## Crystals of space group C2/m and their mean nearest-neighbour distance, formation energy and density

The table below lists the mean nearest-neighbour distance, formation energy and density of 14 crystals of space group C2/m, calculated with r2SCAN in VASP 6.6.1. The mean atomic mass is not a result of the calculations but follows directly from the formula.

```
crystal     mean nearest-neighbour distance (Å)  mean atomic mass (u)  formation energy (eV/atom)  density (g/cm³)
W3Mo4                                      2.73                133.62                      0.0000             14.0
TaNb2W3                                    2.75                153.05                     -0.0672             15.1
WSnTe3Se                                   2.70                127.39                     -0.0961              6.7
Ta2MoC3                                    2.20                 82.31                     -0.4509             12.5
Cd2Pb3Se5                                  2.86                124.13                     -0.6492              7.7
Ta3NbC2                                    2.19                109.96                     -0.6992             13.1
SrAg2SnS4                                  2.67                 68.79                     -0.7736              5.3
Hf2TaNb2C5                                 2.25                 78.38                     -0.9239             11.2
NaBiO3                                     2.17                 55.99                     -1.2729              6.2
Sc8TeSe7                                   2.71                 65.00                     -1.7524              5.1
Hf5S2N5                                    2.22                 85.55                     -1.8690             10.0
Rb6Br5Cl                                   3.52                 78.98                     -2.0802              3.8
Al3W2MoO12                                 1.89                 40.92                     -2.6914              6.8
HfTi2WO8                                   1.98                 48.84                     -3.0980              7.2
```

For formation energy, the extremes are W3Mo4 with 0.0000 eV/atom and HfTi2WO8 with -3.0980 eV/atom. On the whole, the mean atomic mass follows the formation energy, with a higher formation energy usually accompanied by a higher mean atomic mass. For SrAg2SnS4 and Hf5S2N5, the tendency is reversed. Although SrAg2SnS4 has the higher formation energy (-0.7736 eV/atom against -1.8690 eV/atom), its mean atomic mass of 68.79 u is lower than that of Hf5S2N5, 85.55 u. NaBiO3 and Rb6Br5Cl also depart from the tendency. The formation energy of NaBiO3 is higher (-1.2729 eV/atom versus -2.0802 eV/atom), but its mean atomic mass of 55.99 u is lower than the 78.98 u of Rb6Br5Cl. A mean formation energy of -2.3541 eV/atom holds for the 3 crystals that contain oxygen, against -0.8511 eV/atom for all others.